# Films with (11-20) faces that contain sulfur, with calculated band gap, ionisation energy, electron affinity and mean nearest-neighbour distance

Listed below are 12 films with (11-20) faces that contain sulfur with their band gap, ionisation energy, electron affinity and mean nearest-neighbour distance, as calculated with PBE in VASP.

| crystal | crystal structure | film | band gap (eV) | ionisation energy (eV) | electron affinity (eV) | mean nearest-neighbour distance (Å) |
|---|---|---|---|---|---|---|
| KLuS2(11-20) | R-3m | 6.0 Å | 1.9 | 4.3 | 2.380 | 2.748 |
| TlBiS2(11-20) | R-3m | 4.2 Å | 2.0 | 5.0 | 3.007 | 2.694 |
| MgZn4SeS4(11-20) | R3m | 7.8 Å | 2.6 | 6.2 | 3.603 | 2.327 |
| NaSbSeS(11-20) | R3m | 10.2 Å | 1.1 | 4.7 | 3.635 | 2.626 |
| Zn2SeS(11-20) | R3m | 5.9 Å | 2.1 | 5.9 | 3.705 | 2.336 |
| Mg2ZnTe2S(11-20) | P3m1 | 8.7 Å | 2.0 | 5.7 | 3.763 | 2.546 |
| Zn3TeSeS(11-20) | P3m1 | 8.2 Å | 1.8 | 5.5 | 3.768 | 2.404 |
| Sn2Pb3SeS4(11-20) | R3m | 6.4 Å | 0.5 | 4.4 | 3.845 | 2.636 |
| Cd5Se4S(11-20) | R3m | 4.3 Å | 1.9 | 5.8 | 3.890 | 2.570 |
| MgHgS2(11-20) | R3m | 6.2 Å | 1.7 | 5.9 | 4.128 | 2.433 |
| Cu3AuSO(11-20) | R3m | 9.8 Å | 0.8 | 5.2 | 4.368 | 2.005 |
| Hf2SN2(11-20) | P6_3/mmc | 7.2 Å | 1.8 | 6.2 | 4.420 | 2.173 |

A larger mean nearest-neighbour distance mostly went together with a lower ionisation energy. An exception was MgHgS2(11-20): its mean nearest-neighbour distance of 2.433 Å was larger than the 2.005 Å of Cu3AuSO(11-20), yet its ionisation energy, 5.9 eV, was higher than that of Cu3AuSO(11-20), 5.2 eV.